The table lists the calculated maximum gap near the Fermi level, substitution energy and maximum atomic spin moment of 10 point defects in crystals that contain strontium, obtained with PBEsol in the unnamed plane-wave code.

| crystal | crystal structure | defect | max. gap near the Fermi level (eV) | substitution energy (eV) | max. spin moment of an atom (μB) |
|---|---|---|---|---|---|
| SrTiGeO5 | P2_1/c | V-doped, cell of 32 atoms | 2.8 | -1.62 | 0.42 |
| Sr2ZnMoO6 | I4/m | Ta-doped, cell of 40 atoms | 2.1 | -1.21 | 0.08 |
| SrLu2O4 | Cmcm | In-doped, cell of 28 atoms | 1.4 | 4.66 | 0.18 |
| SrSiO3 | cubic perovskite | H-doped, cell of 40 atoms | 2.4 | 5.65 | 0.15 |
| SrTiO3 | cubic perovskite | Ir-doped, cell of 40 atoms | 0.9 | 7.64 | 0.48 |
| Sr3Al2O6 | I4/mmm | P-doped, cell of 44 atoms | 0.5 | 7.64 | 0.39 |
| Sr3V2O8 | R-3m | Sc-doped, cell of 52 atoms | 3.4 | 1.67 | 0.10 |
| Sr4SnO6 | R-3c | Sb-doped, cell of 44 atoms | 2.5 | 1.87 | 0.16 |
| Sr5TeSe4 | I4/m | As-doped, cell of 40 atoms | 1.5 | 3.01 | 0.47 |
| SrS | rock salt | N-doped, cell of 54 atoms | 1.9 | 4.97 | 0.77 |

Sc-doped Sr3V2O8 has the largest maximum gap near the Fermi level in the table, at 3.4 eV, and P-doped Sr3Al2O6 the smallest, at 0.5 eV. Maximum gap near the Fermi level and substitution energy tend to move in opposite directions, a larger maximum gap near the Fermi level mostly going with a lower substitution energy.

Although the maximum gap near the Fermi level of H-doped SrSiO3 is larger than that of As-doped Sr5TeSe4 (2.4 eV against 1.5 eV), its substitution energy is higher (5.65 eV against 3.01 eV). The comparison of Sb-doped Sr4SnO6 with Ta-doped Sr2ZnMoO6 also runs counter to the tendency. The maximum gap near the Fermi level of Sb-doped Sr4SnO6 is larger (2.5 eV against 2.1 eV), while its substitution energy (1.87 eV) is higher than that of Ta-doped Sr2ZnMoO6 (-1.21 eV). Defect energies are for neutral defects, with atoms exchanged with the pure elements.